This table holds the elastic constant C13, shear modulus and volume per atom of 7 crystals that contain barium. The numbers come from PET-OMat-S calculations run in UPET.

| crystal | C13 (GPa) | shear modulus (GPa) | volume per atom (Å³) |
|---|---|---|---|
| K3BaSe2Cl (P4/mmm) | 5 | 6.82 | 40.29 |
| BaPd2Bi2 (P4/mmm) | 43 | 15.62 | 28.00 |
| Ba2CuMoSe6 (I4/m) | 26 | 15.82 | 26.67 |
| BaCd2As2 (P-3m1) | 26 | 24.46 | 28.46 |
| BaCaLi2As2 (P-3m1) | 24 | 29.40 | 23.94 |
| Ba2NbFeO6 (P4/mmm) | 86 | 87.40 | 13.98 |
| Ba2NbAlO6 (P4/mmm) | 100 | 100.13 | 13.33 |

Compare the volume per atom and shear modulus columns. Mostly, where the volume per atom is larger, the shear modulus is lower. Not all crystals follow it. BaCd2As2 has a larger volume per atom than BaPd2Bi2, 28.46 Å³ versus 28.00 Å³. Its shear modulus, however, is higher: 24.46 GPa versus 15.62 GPa. The volume per atom is largest for K3BaSe2Cl (40.29 Å³) and smallest for Ba2NbAlO6 (13.33 Å³).